# Computed mean nearest-neighbour distance and surface energy across films with (110) faces that contain oxygen

For this screening we calculated the mean nearest-neighbour distance and surface energy of 6 films with (110) faces that contain oxygen using rigid-ion Morse as implemented in LAMMPS 22 Jul 2025, and the results are collected in the table.

```
crystal	crystal structure	film	mean nearest-neighbour distance (Å)	surface energy (J/m²)
SrO(110)	rock salt	3.6 Å	2.459	1.041
MgO(110)	rock salt	10.5 Å	2.073	2.017
MnNiO2(110)	P4/mmm	6.5 Å	2.120	0.973
TiO2(110)	I4_1/amd	5.3 Å	1.788	1.977
MgZnO2(110)	P4/mmm	6.3 Å	2.093	1.054
Mg3ZnO4(110)	P4/mmm	6.4 Å	2.096	1.080
```

The highest surface energy belongs to MgO(110) and the lowest surface energy to MnNiO2(110), with 2.017 J/m² and 0.973 J/m² respectively. The surface energy and the mean nearest-neighbour distance pull in opposite directions. A higher surface energy usually means a smaller mean nearest-neighbour distance. An exception to this trend shows up with SrO(110) and MnNiO2(110). Although SrO(110) has the higher surface energy of the two (1.041 J/m² against 0.973 J/m²), its mean nearest-neighbour distance is larger, at 2.459 Å against 2.120 Å.